# Ionisation energy and band gap for a set of films that contain gallium

This table collects ionisation energy and band gap for 8 films that contain gallium, each calculated with r2SCAN in the unnamed code.

```
crystal           crystal structure    film  ionisation energy (eV)  band gap (eV)
GaAlN2(11-20)                   R3m   7.8 Å                   5.763           2.33
AlGaIn2Sb4(010)                  Cm   9.1 Å                   4.866           1.00
AlGa3InP5(11-20)                R3m   5.9 Å                   5.690           0.81
TaGaO4(001)                    P2/c  12.4 Å                   7.179           3.50
Al3GaO6(11-20)                  R-3   7.3 Å                   8.046           3.86
AlGaIn2P4(010)                   Cm  10.1 Å                   5.594           1.40
AlGaAsN(11-20)                 P3m1   7.2 Å                   5.222           0.87
AlGaBAs3(11-20)                P3m1   9.6 Å                   5.209           0.88
```

Crystals with a larger band gap mostly have a higher ionisation energy as well. AlGaIn2Sb4(010) and AlGa3InP5(11-20) go against this: AlGaIn2Sb4(010) has the larger band gap of the two (1.00 eV against 0.81 eV), yet its ionisation energy is lower, 4.866 eV against 5.690 eV. Averaged over the 3 crystals that contain indium, the band gap is 1.07 eV. The remaining crystals average 2.29 eV.